## Calculated formation energy and mean nearest-neighbour distance of crystals that contain zirconium

Here we give the formation energy and mean nearest-neighbour distance of 16 crystals that contain zirconium. The values come from r2SCAN calculations in GPAW.

\begin{tabular}{lrrr}
\hline
crystal & structure & formation energy (eV/atom) & mean nearest-neighbour distance (Å) \\
\hline
Zr3Sn & Pm-3n & -0.407 & 2.90 \\
Zr10AlGaPb6 & P-31m & -0.522 & 2.89 \\
ZrAgGe2 & P4/nmm & -0.397 & 2.76 \\
Zr2TiTa5Si4 & Cmm2 & -0.665 & 2.63 \\
ZrS & P4/nmm & -1.700 & 2.62 \\
ZrWSn2Se8 & C2/m & -0.634 & 2.61 \\
ZrTi3Si4Ge4 & C2 & -0.446 & 2.58 \\
Zr2HfTiSi4 & Pm & -0.891 & 2.57 \\
ZrS & wurtzite & -1.318 & 2.48 \\
ZrTi3S8 & C222 & -1.446 & 2.42 \\
ZrNbSiC & R3m & -0.621 & 2.36 \\
Zr2CN & P-3m1 & -1.536 & 2.30 \\
ZrHfN2 & P3m1 & -1.926 & 2.27 \\
NaLaZr2O6 & Imm2 & -3.468 & 2.15 \\
ZrO2 & I4\_1/amd & -3.723 & 2.07 \\
ZrAl2PbO6 & I-42m & -2.785 & 2.00 \\
\hline
\end{tabular}

Of all crystals here, ZrAgGe2 has the highest formation energy. Its value is -0.397 eV/atom. The lowest formation energy belongs to ZrO2, with -3.723 eV/atom. In most cases, a crystal with a higher formation energy also has a larger mean nearest-neighbour distance. This is a tendency, not a law. Compare ZrNbSiC and ZrS (P4/nmm): formation energy -0.621 eV/atom and -1.700 eV/atom, mean nearest-neighbour distance 2.36 Å and 2.62 Å. Here the crystal with the higher formation energy has the smaller mean nearest-neighbour distance, against the trend. Of the crystals here, 3 contain oxygen. For them the mean formation energy is -3.325 eV/atom, against -0.962 eV/atom for the others.